Calculated band gaps of crystals that contain sulfur

Using VASP at the G0W0@PBE level, we calculated the band gaps of 9 crystals that contain sulfur. The results are tabulated below. Structural relaxation was carried out separately, using PBEsol, before the properties were calculated. Unlike the other columns, the mean atomic mass requires no calculation, as it is fixed by the formula.

| crystal | structure | mean atomic mass (u) | band gap (eV) |
|---|---|---|---|
| Na4SeS | P4/mmm | 33.83 | 3.911 |
| MgZn2S3 | P3m1 | 41.87 | 3.639 |
| YAlS3 | R-3c | 42.41 | 2.482 |
| Ga2CS | R3m | 45.88 | 1.455 |
| BeCd2S3 | P3m1 | 55.00 | 2.586 |
| MgBeHgS3 | P3m1 | 55.01 | 2.135 |
| Ba2S3 | I4_1md | 74.17 | 2.951 |
| SbSI | P2_1/m | 93.57 | 2.032 |
| Tl3AsS3 | R3m | 112.03 | 1.299 |

Of the crystals listed, Na4SeS has the largest band gap (3.911 eV) and Tl3AsS3 the smallest (1.299 eV). On the whole, the mean atomic mass tends to fall as the band gap rises. Compare Ba2S3 with Ga2CS: the former has the larger band gap, at 2.951 eV against 1.455 eV, but its mean atomic mass of 74.17 u is higher than the 45.88 u of Ga2CS.